Table of band gap, volume per atom, density and formation energy, crystals of space group Cm

The table lists the band gap, volume per atom, density and formation energy of 9 crystals of space group Cm. All values were calculated with AM05 in VASP.

| crystal | band gap (eV) | volume per atom (Å³) | density (g/cm³) | formation energy (eV/atom) |
|---|---|---|---|---|
| SiC | 0.0 | 10.4 | 3.208 | 0.4114 |
| Si5Ge3Sn4 | 0.0 | 27.6 | 4.177 | 0.1754 |
| SiSn | 0.0 | 26.8 | 4.545 | 0.1323 |
| SiGe | 0.4 | 21.5 | 3.886 | 0.0161 |
| WMoSi2Ge2 | 0.0 | 14.0 | 9.507 | −0.3430 |
| Sn2Bi2Se5 | 0.0 | 29.0 | 6.673 | −0.3757 |
| W3Si5Ge | 0.0 | 13.5 | 10.431 | −0.4159 |
| Mo3Si5Ge | 0.0 | 13.4 | 6.878 | −0.5824 |
| AlGaSe3 | 0.7 | 22.3 | 4.971 | −0.6002 |

The volume per atom spans from 10.4 Å³ for SiC to 29.0 Å³ for Sn2Bi2Se5. In this set, the band gap does not follow the volume per atom. The 3 crystals that contain tin have a mean volume per atom of 27.8 Å³. The rest average 15.8 Å³.